Using VASP 6.6.1 with r2SCAN, we calculated the densities of states near the Fermi level of 9 crystals that contain nitrogen. The table summarises these values. The crystal structures were not relaxed with the same method. That step had already been done with PBE. The mean atomic mass is not a calculated result. It follows directly from the chemical formula.

```
crystal           DOS within 0.2 eV of the Fermi level (states/eV per atom)  mean atomic mass (u)
Ga3As2N (Imm2)                                                        0.019                  62.2
Hf2CN (P4/mmm)                                                        0.208                  95.7
TaMoN (P4/nmm)                                                        0.265                  97.0
TaAlN (P4/nmm)                                                        0.358                  74.0
ZrNbN2 (P4/mmm)                                                       0.452                  53.0
ZrNb2MoN4 (Cm)                                                        0.298                  53.6
In5Sb3N2 (I-4m2)                                                      0.333                  96.7
Ga2PN (P3m1)                                                          0.064                  46.1
In2SbN (R3m)                                                          0.305                  91.4
```

We find no clear connection between the mean atomic mass and the density of states near the Fermi level in these crystals. For the density of states near the Fermi level, the two extremes are ZrNbN2, at 0.452 states/eV per atom, and Ga3As2N, at 0.019 states/eV per atom.